# Films that contain nitrogen and their ionisation energy, electron affinity and band gap

The table we put together listed the ionisation energy, electron affinity and band gap of 11 films that contain nitrogen, all calculated with HSE06@PBE in GPAW. We did not relax the structures in these runs. That had been done beforehand with PBE.

```
crystal              crystal structure                    film  ionisation energy (eV)  electron affinity (eV)  band gap (eV)
AlN(0001)                     P6_3/mmc                  18.8 Å                    5.90                     1.6           4.25
AlGaB2N4(11-20)                   P3m1                   7.2 Å                    5.92                     2.6           3.29
LiPN2(110)                       I-42d                   9.7 Å                    7.05                     2.6           4.41
HfNF(001)                          P-1                  15.9 Å                    6.12                     2.9           3.20
NaNO2(010)                        Imm2                   5.5 Å                    7.66                     3.1           4.54
Al5Ga3In2N10(11-20)                  –  8 Å, In at the surface                    6.02                     3.7           2.33
MgGeN2(11-20)                     P3m1                   8.1 Å                    5.85                     4.0           1.86
ZnGeN2(010)                     Pna2_1                   9.7 Å                    6.94                     4.1           2.81
AlGaInN3(11-20)                   P3m1                   9.9 Å                    6.16                     4.2           1.97
Al2GaP2N(100)                    I-4m2                   5.5 Å                    5.37                     4.4           0.93
Ge2N2O(110)                       Imm2                   5.9 Å                    7.32                     4.8           2.57
```

As a tendency rather than a strict rule, the crystals with the larger band gaps had the smaller electron affinities. Take Ge2N2O(110) and MgGeN2(11-20). Ge2N2O(110) had a larger band gap (2.57 eV vs. 1.86 eV) but a larger electron affinity (4.8 eV vs. 4.0 eV), which went against the trend. For band gap, the range ran from 0.93 eV for Al2GaP2N(100) up to 4.54 eV for NaNO2(010). We grouped together the 4 crystals that contain gallium. Their band gap averaged 2.13 eV, while the other crystals averaged 3.38 eV.